## Crystals that contain platinum: maximum zone-centre phonon frequency without LO shift, volume per atom, density and minimum optical phonon frequency

The following table holds calculated values. It gives the maximum zone-centre phonon frequency without LO shift, volume per atom, density and minimum optical phonon frequency for 17 crystals that contain platinum. The calculations used MACE-MPA-0 in MACE.

```
crystal     structure  max. phonon at Γ, no LO shift (cm⁻¹)  volume per atom (Å³)  density (g/cm³)  min. optical phonon at Γ (cm⁻¹)
CoCuPt2          P2/m                                   227                 13.89           15.320                            67.88
PtIr7SiGe7         Cm                                   384                 15.84           13.609                            36.80
Mn2Ni3Pt3        Pmmm                                   236                 13.46           13.433                            96.48
FePtB            Ima2                                   433                 10.98           13.196                          −110.61
Cu2PtRh         I-4m2                                   203                 13.53           13.042                           117.23
Pt3IrSi4         I4mm                                   360                 14.34           12.880                            67.09
InAuPtSn        F-43m                                   109                 20.27           12.810                            27.47
CoNi2Pt          P2/m                                   260                 12.38           12.453                            87.46
FeNiPdPt         P2/m                                   243                 13.87           12.450                            69.42
MnNiPt           P3m1                                   248                 13.78           12.403                            79.75
CoCu2Pt          P2/m                                   237                 12.85           12.307                            78.12
Fe5CuPt2         Cmmm                                   229                 13.10           11.617                            76.61
Fe3Ni7Pt2        Pmmm                                   261                 12.09           11.088                            83.74
Fe2Ni5Pt         Cmmm                                   257                 11.86           10.505                           117.59
PdPtSi2        P2_1/m                                   349                 14.98            9.914                            50.46
HfPtSn2Se8       C2/m                                   194                 26.90            6.392                           −29.85
Ni2PtSi6       I4/mmm                                   320                 14.46            6.137                            43.85
```

No clear link between the density and the volume per atom appears in this table. To find the density, divide the mean atomic mass by the volume per atom. If the mass is in u and the volume in Å³, the factor 1.6605 converts the result to g/cm³. In density, Cu2PtRh and InAuPtSn hardly differ (13.042 g/cm³ and 12.810 g/cm³). In volume per atom they differ clearly (13.53 Å³ and 20.27 Å³).

The table lists imaginary phonon frequencies as negative numbers. Any negative entry therefore signals an imaginary mode. Such a mode tells us that the structure is not stable in this form.